Computed elastic constant C11, elastic constant C13, elastic constant C33 and lattice parameter c, crystals with the wurtzite structure

The table below gives calculated elastic constant C11, elastic constant C13, elastic constant C33 and lattice parameter c for 12 crystals with the wurtzite structure, obtained with LDA as implemented in Quantum ESPRESSO.

```
crystal  C11 (GPa)  C13 (GPa)  C33 (GPa)  c (Å)
GaN         362.99         98     404.46   5.14
CdTe         67.01         32      78.48   7.44
AlSb        100.04         28     116.83   7.09
GaP         169.36         36     195.88   6.26
BP          426.28         29     480.08   5.24
HgTe         67.64         32      80.14   7.48
MgTe         55.70         28      60.51   7.34
ZnTe         93.13         32     111.16   6.97
CdS          92.39         50     102.99   6.65
InP         119.91         40     139.10   6.75
AlP         157.66         47     178.93   6.30
ZnO         219.29        126     238.85   5.16
```

The highest elastic constant C11 in the table belongs to BP (426.28 GPa), and the lowest to MgTe (55.70 GPa). Every crystal occupies the same position whether the table is ranked by elastic constant C11 or by elastic constant C33. The mean elastic constant C11 is 70.87 GPa for the 4 crystals that contain tellurium and 205.99 GPa for those that do not.